**Calculated mean nearest-neighbour distance, surface energy and density of states near the Fermi level of films that contain titanium**

For 12 films that contain titanium, mean nearest-neighbour distance, surface energy and density of states near the Fermi level were calculated with PBE using the unnamed plane-wave code. The results are given below.

| crystal | crystal structure | film | mean nearest-neighbour distance (Å) | surface energy (J/m²) | DOS within 0.2 eV of the Fermi level (states/eV per atom) |
|---|---|---|---|---|---|
| Ti2O(10-10) | CdI2 type | 12.9 Å | 2.0914 | 2.61 | 1.0 |
| TiTaN2(10-10) | P-3m1 | 7.6 Å | 2.1103 | 1.84 | 0.5 |
| HfTiN2(001) | Pmmn | 6.2 Å | 2.1171 | 2.71 | 0.5 |
| TiTaC2(11-20) | R-3m | 7.8 Å | 2.1266 | 3.48 | 0.4 |
| Ti2AlN(11-20) | P6_3/mmc | 7.5 Å | 2.2050 | 2.22 | 0.7 |
| Ti3Co2NiSi3(110) | Amm2 | 7.0 Å | 2.3234 | 2.55 | 0.9 |
| TiNiGe2(110) | Pmn2_1 | 9.8 Å | 2.4460 | 0.68 | 0.7 |
| TiVSi4(010) | Amm2 | 8.7 Å | 2.4625 | 1.75 | 0.6 |
| TiTaSi4(110) | C2/m | 10.3 Å | 2.4866 | 1.66 | 0.5 |
| Ti3CoPd2Ge3(010) | Amm2 | 5.7 Å | 2.5372 | 1.88 | 1.0 |
| TiSe(001) | Pnma | 15.7 Å | 2.5420 | 1.06 | 0.9 |
| TiTaAl8(110) | P2/m | 7.6 Å | 2.6877 | 1.28 | 0.6 |

The data show a tendency for surface energy to decrease as mean nearest-neighbour distance increases: entries with a larger mean nearest-neighbour distance mostly have a lower surface energy. Ti3Co2NiSi3(110) and TiTaN2(10-10) do not follow this tendency. Ti3Co2NiSi3(110) has the larger mean nearest-neighbour distance (2.3234 Å against 2.1103 Å), but its surface energy is higher (2.55 J/m² against 1.84 J/m²). TiTaN2(10-10) and TiTaC2(11-20) are nearly matched in mean nearest-neighbour distance, at 2.1103 Å and 2.1266 Å. Their surface energy values, 1.84 J/m² and 3.48 J/m², are not. The surface energy ranges from 0.68 J/m² for TiNiGe2(110) to 3.48 J/m² for TiTaC2(11-20).